# Crystals that contain sulfur: bulk modulus, longitudinal speed of sound and Young's modulus

Unnamed-code calculations at the PBEsol level provide the bulk modulus, longitudinal speed of sound and Young's modulus listed here for 17 crystals that contain sulfur.

| crystal | structure | bulk modulus (GPa) | longitudinal speed of sound (km/s) | Young's modulus (GPa) |
|---|---|---|---|---|
| Lu2SO2 | Ima2 | 125.0 | 4.8 | 144.0 |
| TiSF2 | P4/mmm | 102.3 | 7.8 | 136.7 |
| Mg6Se5S | P-62m | 66.0 | 5.4 | 92.5 |
| Cd5PbS6 | C2/m | 77.8 | 4.4 | 89.3 |
| In2FeS4 | spinel | 79.9 | 5.1 | 86.5 |
| Zn6TeSeS4 | P3m1 | 69.2 | 4.8 | 80.6 |
| AlInCu2SeS3 | P1 | 78.9 | 5.1 | 78.1 |
| Cd4Te2SeS | P2/m | 64.8 | 3.8 | 69.7 |
| Zn3Te2S | P3m1 | 56.1 | 4.1 | 67.2 |
| CdCu2SnSeS3 | Cm | 71.6 | 4.5 | 65.5 |
| MgZnGeS4 | Imma | 74.7 | 5.5 | 64.7 |
| LaSc2S4Cl | P4/mmm | 59.5 | 5.3 | 44.2 |
| LiIn2AgS4 | I-4 | 48.7 | 4.1 | 43.4 |
| Mg6TeSeS4 | P3m1 | 50.7 | 5.2 | 43.2 |
| In2TeS | Pmn2_1 | 28.8 | 3.0 | 43.1 |
| PbSbS2Br | C2/m | 32.2 | 3.1 | 40.6 |
| Ge3SnSe2S6 | P1 | 18.3 | 3.0 | 27.9 |

Bulk modulus ranges from 18.3 GPa for Ge3SnSe2S6 to 125.0 GPa for Lu2SO2. Young's modulus and bulk modulus tend to rise together here: a higher bulk modulus mostly comes with a higher Young's modulus. Compared with Mg6Se5S, AlInCu2SeS3 has the higher bulk modulus (78.9 GPa against 66.0 GPa), yet its Young's modulus, at 78.1 GPa against 92.5 GPa, is lower.